Computed values: band gap and density of crystals that contain phosphorus

Below are the band gap and density of 15 crystals that contain phosphorus. We calculated them with LDA, using the unnamed code.

\begin{tabular}{lrr}
\hline
crystal & band gap (eV) & density (g/cm³) \\
\hline
WP2 (Cmc2\_1) & 0.00 & 9.53 \\
BaPtP (P2\_13) & 0.00 & 8.98 \\
YPd2P2 (I4/mmm) & 0.00 & 7.71 \\
LaRuPO (P4/nmm) & 0.00 & 7.21 \\
NbP (I4\_1md) & 0.00 & 6.71 \\
InP (rock salt) & 0.00 & 6.09 \\
ZrP2 (Pnma) & 0.00 & 5.31 \\
InP (zinc blende) & 0.58 & 4.89 \\
ZnSnP2 (I-42d) & 0.81 & 4.71 \\
GaInP2 (Cm) & 1.02 & 4.65 \\
BP (rock salt) & 0.00 & 3.58 \\
ZnSiP2 (chalcopyrite) & 1.11 & 3.53 \\
AlP (wurtzite) & 1.83 & 2.40 \\
AlP (zinc blende) & 1.42 & 2.40 \\
MgPH6NO5 (Pmn2\_1) & 5.24 & 2.31 \\
\hline
\end{tabular}

WP2 has the highest density in the table, at 9.53 g/cm³. MgPH6NO5 has the lowest density, at 2.31 g/cm³. On the whole, a crystal with a higher density has a smaller band gap. This is a tendency, not a law. InP (zinc blende) and BP break the pattern. With 4.89 g/cm³ against 3.58 g/cm³, InP (zinc blende) has the higher density. Its band gap of 0.58 eV is larger than the 0.00 eV of BP.